### Values of surface energy and mean nearest-neighbour distance across films with (001) faces

Using MACE at the MACE-MPA-0 level, we calculated the surface energy and mean nearest-neighbour distance of 13 films with (001) faces. The table summarizes the results.

```
crystal	crystal structure	film	surface energy (J/m²)	mean nearest-neighbour distance (Å)
TlCl(001)	rock salt	9.5 Å	0.109	3.162
Ta3N5(001)	Cmcm	15.4 Å	1.729	1.976
Co3Cu2(001)	Immm	19.0 Å	1.589	2.462
TiC(001)	rock salt	6.5 Å	2.248	2.120
Al4Cu(001)	I4/m	5.9 Å	0.847	2.671
SiO2(001)	rutile	5.3 Å	0.681	1.688
Ni2Cu3(001)	Immm	12.4 Å	1.640	2.501
W(001)	bcc	6.4 Å	4.172	2.706
AlPO4(001)	P2_1	4.5 Å	0.461	1.579
HfN(001)	rock salt	9.1 Å	1.364	2.199
ZrSiO4(001)	I4_1/a	7.8 Å	0.824	1.747
CsBr(001)	rock salt	7.2 Å	0.095	3.674
InN(001)	rock salt	11.6 Å	0.725	2.339
```

The highest surface energy belongs to W(001) (4.172 J/m²), the lowest to CsBr(001) (0.095 J/m²). Knowing the surface energy of a crystal in this table says little about its mean nearest-neighbour distance.